# Crystals that contain antimony: elastic constant C12, Grüneisen parameter and elastic constant C11

Here are 12 crystals that contain antimony with their elastic constant C12, Grüneisen parameter and elastic constant C11. These values come from PBEsol calculations run in VASP. The mean atomic mass column needs no calculation at all, since the formula fixes it.

| crystal | structure | mean atomic mass (u) | C12 (GPa) | Grüneisen parameter at 300 K | C11 (GPa) |
|---|---|---|---|---|---|
| AuSb2 | Pa-3 | 146.8 | 62 | 1.50 | 138 |
| LaAuSb2 | P4/nmm | 144.8 | 54 | 2.04 | 126 |
| CuPtSb2 | P-3m1 | 125.5 | 99 | 1.98 | 149 |
| ZnSnSb2 | I-42d | 106.9 | 37 | 0.63 | 69 |
| AlIn2Sb3 | P3m1 | 103.7 | 31 | 0.48 | 81 |
| CuPdSb2 | P-3m1 | 103.4 | 97 | 2.00 | 140 |
| Ga2InSb3 | I-4m2 | 103.3 | 22 | 0.68 | 86 |
| NiSb | NiAs type | 90.2 | 106 | 1.96 | 197 |
| AlBSb2 | R3m | 70.3 | 35 | 0.63 | 113 |
| Al2GaSb2P | P3m1 | 66.4 | 38 | 0.53 | 110 |
| CaZnSbF | P4/nmm | 61.6 | 22 | 1.56 | 120 |
| Al3Sb2P | P3m1 | 59.2 | 38 | 0.44 | 107 |

Looking down the columns, crystals with a higher elastic constant C11 usually also show a larger Grüneisen parameter. For NiSb and LaAuSb2, the elastic constant C11 is 197 GPa and 126 GPa, and the Grüneisen parameter is 1.96 and 2.04. Here the crystal with the higher elastic constant C11 has the smaller Grüneisen parameter, against the tendency. We see the same kind of exception with Al3Sb2P and ZnSnSb2. Although the elastic constant C11 of Al3Sb2P is higher (107 GPa against 69 GPa), its Grüneisen parameter is smaller: 0.44 for Al3Sb2P versus 0.63 for ZnSnSb2. The mean Grüneisen parameter is 0.52 for the 4 crystals that contain aluminium and 1.54 for all the others.